Results for crystals that contain cadmium: band gaps

Calculations with PBE0 in Quantum ESPRESSO gave the band gaps shown below for 9 crystals that contain cadmium. Structures: relaxed in advance with r2SCAN, not with the method used for these values. The column for mean atomic mass follows directly from each formula and involves no calculation of the crystal.

| crystal | mean atomic mass (u) | band gap (eV) |
|---|---|---|
| MgCdB4H16 (Cmm2) | 8.9 | 6.550 |
| CdB2H8 (P4_2nm) | 12.9 | 5.705 |
| KCdCO3F (P-6m2) | 32.9 | 4.380 |
| KCdCClO3 (P-6m2) | 35.3 | 3.772 |
| RbCdBr3 (cubic perovskite) | 87.5 | 2.432 |
| RbCdBr3 (P6_3mc) | 87.5 | 4.490 |
| RbCdBr3 (P6_3/mmc) | 87.5 | 4.489 |
| CsRbCd2Br6 (Fm-3m) | 92.3 | 2.295 |
| CsCdBr3 (cubic perovskite) | 97.0 | 2.278 |

The extremes of band gap are 6.550 eV for MgCdB4H16 and 2.278 eV for CsCdBr3. Sorting by mean atomic mass shows a tendency: a higher mean atomic mass is usually paired with a smaller band gap. The tendency does not hold for RbCdBr3 (P6_3mc) and KCdCO3F. Although RbCdBr3 (P6_3mc) has the higher mean atomic mass, 87.5 u against 32.9 u, its band gap of 4.490 eV is larger than the 4.380 eV of KCdCO3F. For the 5 crystals that contain bromine, the mean band gap is 3.197 eV, compared with 5.102 eV for the others.